For 10 films with (001) faces, density of states near the Fermi level and work function were calculated with r2SCAN+rVV10 using VASP. The results are tabulated below. The crystal structures were relaxed beforehand with r2SCAN.

```
crystal          crystal structure    film  DOS within 0.2 eV of the Fermi level (states/eV per atom)  work function (eV)
AuO(001)                      C2/c  10.2 Å                                                       0.70               5.962
IrW(001)                      Pmma  19.2 Å                                                       0.70               5.200
Co3Ni2Si10(001)               C2/m   8.0 Å                                                       0.47               5.198
Pd4Se(001)                 P-42_1c   8.5 Å                                                       0.70               4.814
TiCu2(001)                    Cmcm  10.9 Å                                                       0.63               4.688
VC(001)                  rock salt  22.6 Å                                                       0.55               4.333
HfSi(001)                     Pnma  10.4 Å                                                       0.57               4.144
CrMoSi2(001)                  P2_1   9.4 Å                                                       0.67               4.048
TaC(001)                 rock salt   4.4 Å                                                       0.34               3.206
Sr2CrO4(001)                I4/mmm  18.8 Å                                                       0.44               3.131
```

The work function and the density of states near the Fermi level largely follow each other: a larger work function usually comes with a higher density of states near the Fermi level. Against this tendency, Co3Ni2Si10(001) has a larger work function than CrMoSi2(001) (5.198 eV against 4.048 eV) and still a lower density of states near the Fermi level (0.47 states/eV per atom against 0.67 states/eV per atom). For IrW(001) and Co3Ni2Si10(001), the work function is nearly equal (5.200 eV, 5.198 eV), whereas the density of states near the Fermi level is clearly not (0.70 states/eV per atom, 0.47 states/eV per atom).